**Work function and surface energy of films with (001) faces**

We calculated work function and surface energy for 8 films with (001) faces with AM05, using SIESTA. The table gives the results.

\begin{tabular}{lrrrr}
\hline
crystal & crystal structure & film & work function (eV) & surface energy (J/m²) \\
\hline
Fe(001) & bcc & 11.2 Å & 3.519 & 3.27 \\
BaPb(001) & Cmcm & 7.2 Å & 2.137 & 0.56 \\
Al2CuAg2(001) & Immm & 13.6 Å & 4.012 & 1.47 \\
NiSi(001) & P2\_13 & 11.3 Å & 4.622 & 1.25 \\
NiCu2Sn(001) & Cmcm & 8.7 Å & 4.435 & 1.49 \\
CaBi2(001) & Cmcm & 4.5 Å & 3.473 & 0.54 \\
PdBiSb(001) & P-1 & 12.6 Å & 3.846 & 0.43 \\
Hf3C2N(001) & I4/mmm & 20.6 Å & 3.143 & 2.04 \\
\hline
\end{tabular}

In this set, the surface energy does not follow the work function in any clear way. Of the crystals listed, NiSi(001) has the largest work function (4.622 eV) and BaPb(001) the smallest work function (2.137 eV). Similar work function does not mean similar surface energy: Fe(001) and CaBi2(001) have 3.519 eV and 3.473 eV, but 3.27 J/m² and 0.54 J/m².